Here are 12 crystals of space group Cm. The density, volume per atom and density of states near the Fermi level in each row come from PBEsol calculations run in VASP.

\begin{tabular}{lrrr}
\hline
crystal & density (g/cm³) & volume per atom (Å³) & DOS within 0.2 eV of the Fermi level (states/eV per atom) \\
\hline
AlMoB3 & 5.11 & 10.098 & 0.070 \\
SiGe3Sn4 & 5.33 & 28.056 & 0.109 \\
Si2GeSnC2 & 4.97 & 15.114 & 0.119 \\
AlB3Sb2N2 & 5.32 & 12.919 & 0.219 \\
Al5Cu3Ag2 & 5.98 & 15.034 & 0.228 \\
Si3SnPbC3 & 6.06 & 15.278 & 0.242 \\
Pt3TeSe4S & 9.65 & 20.291 & 0.268 \\
Ta2W3CN4 & 15.75 & 10.347 & 0.349 \\
TaReAs3 & 11.36 & 17.304 & 0.369 \\
TiNbMo2N4 & 8.12 & 9.930 & 0.448 \\
PtW2Si3 & 12.69 & 14.108 & 0.468 \\
Al4Co3 & 5.33 & 12.678 & 0.632 \\
\hline
\end{tabular}

The density of states near the Fermi level ranges from 0.070 states/eV per atom for AlMoB3 up to 0.632 states/eV per atom for Al4Co3. Crystals with a higher density mostly have a higher density of states near the Fermi level too. Al4Co3 and Pt3TeSe4S are one counterexample. The density of Pt3TeSe4S (9.65 g/cm³) is higher than that of Al4Co3 (5.33 g/cm³), but the density of states near the Fermi level of Pt3TeSe4S (0.268 states/eV per atom) is lower than that of Al4Co3 (0.632 states/eV per atom). AlB3Sb2N2 (density 5.32 g/cm³) and Al4Co3 (density 5.33 g/cm³) are nearly level in density. In density of states near the Fermi level they differ clearly, 0.219 states/eV per atom against 0.632 states/eV per atom. Averaged over the 3 crystals that contain tin, the density of states near the Fermi level is 0.157 states/eV per atom. Over the remaining ones it is 0.339 states/eV per atom.